**Calculated mean nearest-neighbour distance, density and shear modulus for crystals that contain bismuth**

The table lists mean nearest-neighbour distance, density and shear modulus for 14 crystals that contain bismuth, calculated at the PET-OMat-S+D3(BJ) level with UPET 0.3.1.

| crystal | structure | mean nearest-neighbour distance (Å) | density (g/cm³) | shear modulus (GPa) |
|---|---|---|---|---|
| Bi5SbTe7Se2 | P3m1 | 3.05 | 7.62 | 18 |
| BiSbTe3 | Cm | 3.04 | 7.19 | 17 |
| Bi2I5Br | Cm | 3.02 | 5.67 | 6 |
| Bi4AsTe3SeBr | Cm | 2.94 | 7.68 | 16 |
| Bi4AsTe2Se2Br | Cm | 2.89 | 7.62 | 15 |
| Bi2Sb2Te3SeS2 | Cm | 2.83 | 6.72 | 17 |
| BiSbSe2S | P2/m | 2.82 | 6.54 | 19 |
| Bi3Sb3Te3Se4S2 | P1 | 2.81 | 6.83 | 17 |
| Bi2S3 | R-3m | 2.78 | 6.68 | 19 |
| InBiSe3 | P2_1/m | 2.77 | 7.01 | 18 |
| Sc2Bi2Te3S3 | Cm | 2.72 | 6.11 | 24 |
| LuCuBiI | P3m1 | 2.70 | 8.15 | 2 |
| Be2BiI | P3m1 | 2.47 | 5.83 | 14 |
| TiWBi2O8 | C2 | 1.96 | 8.31 | 58 |

No clear link between shear modulus and mean nearest-neighbour distance appears among these crystals. Averaged over the 3 crystals that contain iodine, the shear modulus is 7 GPa, compared with 22 GPa for the rest.